The table lists 8 crystals that contain aluminium with their formation energy and band gap, calculated with PBEsol in Quantum ESPRESSO 7.5. Unlike the other columns, the mean atomic mass comes directly from the formula, not from the calculations.

```
crystal            formation energy (eV/atom)  band gap (eV)  mean atomic mass (u)
LaAlO3 (Cmcm)                           -3.34          4.414                 42.78
HfAl2 (P6_3/mmc)                        -0.46          0.000                 77.48
Al7P3N4 (R3m)                           -0.77          0.000                 24.13
Zn2AlAg2As (P4mm)                        0.08          0.000                 74.73
Al2Cu2SeS3 (C2)                         -0.77          1.446                 44.53
La6AlPb (P4/mmm)                        -0.31          0.000                133.46
NbAl2WN4 (P3m1)                         -0.85          0.000                 48.34
Sc2AlIn2N5 (C2/m)                       -0.97          1.502                 41.66
```

Comparing any two crystals, the one with the larger band gap usually has the lower formation energy. Al2Cu2SeS3 and NbAl2WN4 go against this tendency: Al2Cu2SeS3 has the larger band gap (1.446 eV against 0.000 eV), yet its formation energy, -0.77 eV/atom, is higher than that of NbAl2WN4, -0.85 eV/atom. Zn2AlAg2As has the highest formation energy in the table, 0.08 eV/atom, and LaAlO3 the lowest, -3.34 eV/atom.